Listed here are 11 point defects in crystals that contain arsenic together with their change in volume per atom and distance to the site's neighbours, which were computed with LDA using VASP.

```
crystal,crystal structure,defect,change in volume (%),mean distance to neighbours (Å)
GaAlAs2,R3m,"P-doped, cell of 28 atoms",-0.809,2.37
AlGa4As3P2,R3m,"Ge-doped, cell of 30 atoms",0.054,2.38
Al2In2As3P,R3m,"Mg-doped, cell of 32 atoms",0.506,2.53
Al6As5P,Cm,"Sb-doped, cell of 24 atoms",2.187,2.57
ScAl2InAs4,P3m1,25% Hg,2.003,2.59
Al3As2P,P3m1,"Sn-doped, cell of 36 atoms",1.291,2.62
GaIn7As8,Pm,7.14% Sn,1.088,2.63
In2AsP,P-4m2,6.25% Pb,1.522,2.68
GaAs,Pa-3,12.5% Te,4.470,2.70
BaCdAsF,P4/nmm,"Cu-doped, cell of 32 atoms",-1.482,2.78
La3YAs4,I4/mmm,"Hf-doped, cell of 32 atoms",-1.360,2.82
```

No evident connection between the change in volume per atom and the distance to the site's neighbours emerges from these data. Among the entries, GaAs with 12.5% Te has the largest change in volume per atom at 4.470 %, while Cu-doped BaCdAsF has the smallest, at -1.482 %.